### Calculated maximum shift of a host atom, defect formation energy and outward shift of the neighbours of point defects in crystals that contain aluminium

Unnamed-code calculations with r2SCAN supplied the maximum shift of a host atom, defect formation energy and outward shift of the neighbours of the 8 point defects in crystals that contain aluminium tabulated below.

```json
[
  {"crystal": "Al4GaInN6", "crystal structure": "Cm", "defect": "Al vacancy (site 1 of 4), cell of 23 atoms", "max. shift of a host atom (Å)": 0.2, "defect formation energy (eV)": 9.55, "mean outward shift of neighbours (Å)": 0.173},
  {"crystal": "Al3GaO6", "crystal structure": "R3", "defect": "O vacancy (site 1 of 2), cell of 39 atoms", "max. shift of a host atom (Å)": 0.5, "defect formation energy (eV)": 6.02, "mean outward shift of neighbours (Å)": -0.068},
  {"crystal": "YAlIn2O6", "crystal structure": "R3", "defect": "O vacancy (site 2 of 2), cell of 39 atoms", "max. shift of a host atom (Å)": 0.3, "defect formation energy (eV)": 4.95, "mean outward shift of neighbours (Å)": 0.022},
  {"crystal": "HfAl2", "crystal structure": "P6_3/mmc", "defect": "Hf-on-Al antisite (site 1 of 2), cell of 36 atoms", "max. shift of a host atom (Å)": 0.1, "defect formation energy (eV)": 3.49, "mean outward shift of neighbours (Å)": 0.041},
  {"crystal": "CaAl2Ni3", "crystal structure": "P6/mmm", "defect": "Ni vacancy, cell of 35 atoms", "max. shift of a host atom (Å)": 0.2, "defect formation energy (eV)": 1.57, "mean outward shift of neighbours (Å)": 0.038},
  {"crystal": "Al8Mo3", "crystal structure": "C2/m", "defect": "Mo vacancy (11-fold site), cell of 32 atoms", "max. shift of a host atom (Å)": 0.2, "defect formation energy (eV)": 1.35, "mean outward shift of neighbours (Å)": -0.004},
  {"crystal": "AlGaAsN", "crystal structure": "P3m1", "defect": "Ga-on-Al antisite, cell of 36 atoms", "max. shift of a host atom (Å)": 0.0, "defect formation energy (eV)": 0.74, "mean outward shift of neighbours (Å)": 0.014},
  {"crystal": "HfNbAlC", "crystal structure": "P-3m1", "defect": "Hf-on-Nb antisite, cell of 32 atoms", "max. shift of a host atom (Å)": 0.1, "defect formation energy (eV)": -0.43, "mean outward shift of neighbours (Å)": 0.015}
]
```

The defect formation energy ranges from -0.43 eV for the Hf-on-Nb antisite in HfNbAlC to 9.55 eV for the Al vacancy in Al4GaInN6. The maximum shift of a host atom and the defect formation energy mostly rise together in this table. Compared with the Al vacancy in Al4GaInN6, the O vacancy in YAlIn2O6 has a larger maximum shift of a host atom, 0.3 Å against 0.2 Å. Even so, its defect formation energy of 4.95 eV is lower than that of the Al vacancy in Al4GaInN6, 9.55 eV. Likewise, the Mo vacancy in Al8Mo3 has a larger maximum shift of a host atom than the Hf-on-Al antisite in HfAl2 (0.2 Å compared with 0.1 Å), while its defect formation energy is lower, at 1.35 eV against 3.49 eV. Among the 3 crystals that contain gallium, the defect formation energy averages 5.44 eV. The remaining crystals average 2.19 eV.

The defects are neutral, and their energies are for atoms exchanged with the pure elements.